# Calculated birefringence and minimum optical phonon frequency, crystals of space group I-42m

The birefringence and minimum optical phonon frequency given here for 8 crystals of space group I-42m came from PBEsol calculations run in the unnamed plane-wave code.

| crystal | birefringence, extraordinary less ordinary index | min. optical phonon at Γ (cm⁻¹) |
|---|---|---|
| Zr2HfTiO8 | −0.149 | 100.9 |
| BeCd3S4 | −0.024 | 61.2 |
| NaMg2AlTe4 | 0.022 | 39.0 |
| Rb3NbO8 | −0.010 | 32.8 |
| BaSrZr2O6 | 0.028 | −56.5 |
| BaZr2PbO6 | 0.033 | −75.6 |
| BaZr2SnO6 | 0.029 | −114.5 |
| KScHf2O6 | 0.069 | −228.8 |

The highest minimum optical phonon frequency in the table belonged to Zr2HfTiO8 (100.9 cm⁻¹), the lowest to KScHf2O6 (−228.8 cm⁻¹). A higher birefringence tended to go with a lower minimum optical phonon frequency in this table. Not every pair followed it. NaMg2AlTe4 had a higher birefringence than Rb3NbO8 (0.022 against -0.010), but a minimum optical phonon frequency of 39.0 cm⁻¹, which was higher than the 32.8 cm⁻¹ of Rb3NbO8.

A negative frequency in the phonon table stood for an imaginary one, which meant that the structure was not stable in this form.